## Calculated minimum direct gaps across crystals that contain silicon

We calculated the minimum direct gaps of 10 crystals that contain silicon. The method was PBE0@PBE, and the program was GPAW. The results fill the table below. The atom positions and cell shapes come from an earlier relaxation with PBE. No calculation went into the mean atomic mass. The formula determines it.

| crystal | minimum direct gap (eV) | mean atomic mass (u) |
|---|---|---|
| Si7Sn (P-43m) | 1.3 | 39.4 |
| HfSi5Ge6 (Cm) | 1.6 | 62.9 |
| Si5Sn (P3m1) | 1.6 | 43.2 |
| SiGe2 (P3m1) | 1.8 | 57.8 |
| HfSi5N8 (Pm) | 5.1 | 30.8 |
| Si2GeN4 (P2_1/m) | 5.9 | 26.4 |
| ZrSiO4 (R-3m) | 6.3 | 30.6 |
| Si3N4 (P31c) | 6.9 | 20.0 |
| SiO2 (P3_221) | 8.6 | 20.0 |
| SiCO4 (P2_1) | 9.2 | 17.3 |

SiCO4 has the largest minimum direct gap in the table, at 9.2 eV. Si7Sn has the smallest, at 1.3 eV. There is a clear trend. A higher mean atomic mass tends to come with a smaller minimum direct gap. A few crystals may break it. Not every crystal fits. SiGe2 has a higher mean atomic mass than Si7Sn, 57.8 u against 39.4 u. Yet its minimum direct gap is larger, 1.8 eV against 1.3 eV. Split the table in two. The 3 crystals that contain oxygen average 8.0 eV in minimum direct gap, the rest 3.5 eV.